Values of refractive index, transverse speed of sound and static permittivity for 9 crystals that contain aluminium are given below. They were calculated with the unnamed code at the PBEsol level.

```
crystal        structure  long-wavelength refractive index  transverse speed of sound (km/s)  static relative permittivity
Li2Al2Te3Se           C2                             2.467                               1.9                             8
Al2TeS2           I4_1md                             2.440                               2.5                             8
ScAl2InN4            I-4                             2.454                               4.0                            11
Al5As3P2             R3m                             3.000                               3.6                            11
Al4SeC2S             I-4                             2.660                               4.5                            11
AlAs         zinc blende                             3.087                               3.3                            12
AlGa4P5            I-4m2                             3.183                               3.7                            12
AlAgSiTe4            I-4                             3.276                               1.9                            13
Al2GaInS6             R3                             2.936                               3.3                            19
```

No clear link between the refractive index and the transverse speed of sound is seen here. The refractive index is 2.467 for Li2Al2Te3Se and 2.454 for ScAl2InN4, almost equal. The transverse speed of sound, however, is 1.9 km/s and 4.0 km/s.